Surface energy and work function of films with (11-20) faces

We calculate the surface energy and work function of 12 films with (11-20) faces with PBEsol, using Quantum ESPRESSO 7.5, and collect the results in the table below.

```
crystal          crystal structure   film  surface energy (J/m²)  work function (eV)
WMoB4(11-20)                   R3m  6.0 Å                    3.3                 4.9
Co2NiSi6(11-20)              P-3m1  3.8 Å                    1.8                 4.8
Si2C(11-20)                   P3m1  8.0 Å                    1.5                 4.7
ZnCdNiSn(11-20)               P3m1  6.3 Å                    1.0                 4.5
HfTaSi2(11-20)                R-3m  5.5 Å                    2.1                 4.4
RuMo(11-20)                WC type  9.6 Å                    3.0                 4.4
AlNiCu2(11-20)                R-3m  5.2 Å                    1.7                 4.3
Al3Rh(11-20)                 P-6m2  7.3 Å                    1.6                 4.2
CaSi2(11-20)                  R-3m  3.9 Å                    1.0                 3.6
LiVO2(11-20)                  R-3m  5.5 Å                    1.3                 3.4
BaTl2(11-20)              P6_3/mmc  5.2 Å                    0.7                 3.3
CaMgSi(11-20)                P-6m2  4.6 Å                    0.8                 3.3
```

WMoB4(11-20) shows the highest surface energy in the table, at 3.3 J/m², while BaTl2(11-20) has the lowest, at 0.7 J/m². As a rule, where the work function is larger, the surface energy is higher too. Compare ZnCdNiSn(11-20) with Al3Rh(11-20): ZnCdNiSn(11-20) has the larger work function, 4.5 eV against 4.2 eV, while its surface energy of 1.0 J/m² is lower than the 1.6 J/m² of Al3Rh(11-20). We see the same break for Si2C(11-20) compared with HfTaSi2(11-20). The work function of Si2C(11-20) is larger, at 4.7 eV against 4.4 eV for HfTaSi2(11-20), while its surface energy is lower, at 1.5 J/m² against 2.1 J/m².